# Crystals of space group I4/mmm that contain bismuth, calculated volume per atom and density

For 16 crystals of space group I4/mmm that contain bismuth, VASP calculations at the PBE level give the volume per atom and density shown below. Mean atomic mass comes from the formula, not from the calculations. Densities from PBE are usually slightly too low, because its volumes are slightly larger than measured.

```
crystal	volume per atom (Å³)	density (g/cm³)	mean atomic mass (u)
BiSe4	27.6	6.3	105.0
In2BiN2	23.5	6.6	93.3
Si3Bi2TeSe2	24.7	6.6	98.5
Si2Bi2S	24.1	7.0	101.2
Sn2Bi3O3	25.4	7.5	114.0
Bi2Te	40.2	7.5	181.9
BiTe2N	25.0	7.9	119.5
BiF2	16.8	8.2	82.3
Sn2Bi	29.2	8.5	148.8
Bi2Cl	29.4	8.5	151.1
CsBi3	36.5	8.6	190.0
Bi2As	27.8	9.8	164.3
BiH	17.4	10.0	105.0
Bi	31.8	10.9	209.0
ReBi2	25.8	12.9	201.4
Ir3Bi	17.0	19.1	196.4
```

Of all entries, Ir3Bi has the highest density (19.1 g/cm³) and BiSe4 the lowest (6.3 g/cm³). A higher mean atomic mass tends to go with a higher density. Bi2Te and BiH break the pattern. The mean atomic mass of Bi2Te is higher (181.9 u against 105.0 u), but its density is lower (7.5 g/cm³ against 10.0 g/cm³). The volume per atom explains it. Each atom of Bi2Te occupies 40.2 Å³, against 17.4 Å³ in BiH, enough to make Bi2Te the less dense of the two although its atoms are heavier.